Unnamed-code calculations at the r2SCAN level supplied the density, formation energy and mean nearest-neighbour distance of the 9 crystals of space group F-43m collected here.

| crystal | density (g/cm³) | formation energy (eV/atom) | mean nearest-neighbour distance (Å) |
|---|---|---|---|
| CaLaAgTeO6 | 6.1 | -1.8970 | 2.14 |
| BaSrZrHfO6 | 6.8 | -3.6006 | 2.25 |
| Li2AgBi | 7.0 | -0.3903 | 2.94 |
| TiCo4Mo | 8.9 | 0.0657 | 2.45 |
| TiNi4SiO8 | 5.3 | -2.0221 | 1.82 |
| TiNi4SnO8 | 5.9 | -1.7486 | 1.94 |
| InFeAgPd | 9.7 | -0.0347 | 2.77 |
| TiNi4PbO8 | 6.7 | -1.5879 | 1.96 |
| TiNi4GeO8 | 5.7 | -1.8012 | 1.88 |

No other crystal in the table reaches the density of InFeAgPd, 9.7 g/cm³, and none falls below that of TiNi4SiO8, 5.3 g/cm³. As a rule, though not without exceptions, the density is higher where the mean nearest-neighbour distance is larger. One pair that goes against it is CaLaAgTeO6 and TiNi4PbO8. Although CaLaAgTeO6 has the larger mean nearest-neighbour distance, 2.14 Å compared with 1.96 Å, its density of 6.1 g/cm³ is lower than the 6.7 g/cm³ of TiNi4PbO8. Down a group, the density grows at each step in this series: TiNi4SiO8 5.3 g/cm³, TiNi4GeO8 5.7 g/cm³, TiNi4SnO8 5.9 g/cm³, TiNi4PbO8 6.7 g/cm³.